### Computed volume per atom, formation energy and density of selected crystals that contain niobium

The table lists the volume per atom, formation energy and density of 15 crystals that contain niobium, calculated with PBEsol in VASP 6.6.1. The mean atomic mass given in the table is obtained from the formula, not from the calculations.

| crystal | structure | volume per atom (Å³) | formation energy (eV/atom) | mean atomic mass (u) | density (g/cm³) |
|---|---|---|---|---|---|
| TaNbAs4 | P2/m | 17.706 | −0.556 | 96 | 8.965 |
| TaNbAs4 | P2/c | 17.698 | −0.558 | 96 | 8.969 |
| Nb7Au | Im-3m | 17.253 | −0.068 | 106 | 10.194 |
| Nb3Si | Cu3Au type | 16.530 | −0.282 | 77 | 7.705 |
| Nb2W3 | C2/m | 16.277 | −0.068 | 147 | 15.044 |
| NbW4 | C2/m | 15.996 | −0.055 | 166 | 17.197 |
| HfTiNbVSi8 | Cm | 14.341 | −0.531 | 50 | 5.740 |
| Ta4Nb2C3 | Cm | 13.651 | −0.600 | 105 | 12.781 |
| NbBiO4 | P-1 | 13.444 | −2.229 | 61 | 7.532 |
| NbWC | P4/nmm | 12.878 | −0.400 | 96 | 12.411 |
| BaSrTiNbO6 | P4/mmm | 12.791 | −3.130 | 46 | 5.994 |
| HfTa4NbC6 | P3m1 | 11.155 | −0.738 | 89 | 13.239 |
| Ta2NbC3 | Cmmm | 10.978 | −0.667 | 82 | 12.374 |
| TiTaNbC3 | Pm | 10.655 | −0.784 | 60 | 9.293 |
| NbV2IrO8 | Cmmm | 10.361 | −2.174 | 43 | 6.878 |

- A higher formation energy usually goes together with a larger volume per atom in this table.
- NbW4 has a higher formation energy than TaNbAs4 (P2/m) (−0.055 eV/atom against −0.556 eV/atom), but its volume per atom is smaller (15.996 Å³ against 17.706 Å³).
- Ta2NbC3 and NbBiO4 also deviate from the trend: Ta2NbC3 has the higher formation energy (−0.667 eV/atom against −2.229 eV/atom), but its volume per atom is smaller (10.978 Å³ against 13.444 Å³).
- The largest volume per atom in the table is that of TaNbAs4 (P2/m), 17.706 Å³, and the smallest is that of NbV2IrO8, 10.361 Å³.
- Averaged over the 5 crystals that contain carbon, the volume per atom is 11.863 Å³, compared with 15.240 Å³ for the remaining crystals.